Results for the density of states near the Fermi level and change in volume per atom of point defects in crystals that contain carbon

For 10 point defects in crystals that contain carbon, the density of states near the Fermi level and change in volume per atom were computed at the PBE level with VASP. The values are given in the table.

```
crystal   crystal structure                      defect  DOS within 0.4 eV of the Fermi level (states/eV per atom)  change in volume (%)
NbC               rock salt                     12.5% N                                                       0.34                 -0.23
Ti2CN                  Cmmm                    6.25% Sn                                                       0.31                  2.19
Hf5C2N3                R-3m  Se-doped, cell of 30 atoms                                                       0.24                  4.41
Zr8C3N5                Cmm2                    6.25% Nb                                                       0.28                 -0.78
TaNbC                  P3m1                      25% Hf                                                       0.43                  1.64
B13C2                  R-3m  Cl-doped, cell of 30 atoms                                                       0.21                  3.28
Zr2HfCN2               P3m1  Ti-doped, cell of 24 atoms                                                       0.31                 -1.27
TaNbC2                P-6m2                     5.56% P                                                       0.42                  2.45
Hf5Al2C3               R-3m                      20% Ta                                                       0.31                 -2.66
TaC                  P6_3mc   N-doped, cell of 32 atoms                                                       0.38                 -0.37
```

No clear relation between the density of states near the Fermi level and the change in volume per atom was found in this table. Of the crystals listed, TaNbC with 25% Hf had the highest density of states near the Fermi level (0.43 states/eV per atom) and Cl-doped B13C2 the lowest (0.21 states/eV per atom). For the 3 crystals that contain tantalum, the mean density of states near the Fermi level came to 0.41 states/eV per atom. For the remaining crystals it came to 0.29 states/eV per atom.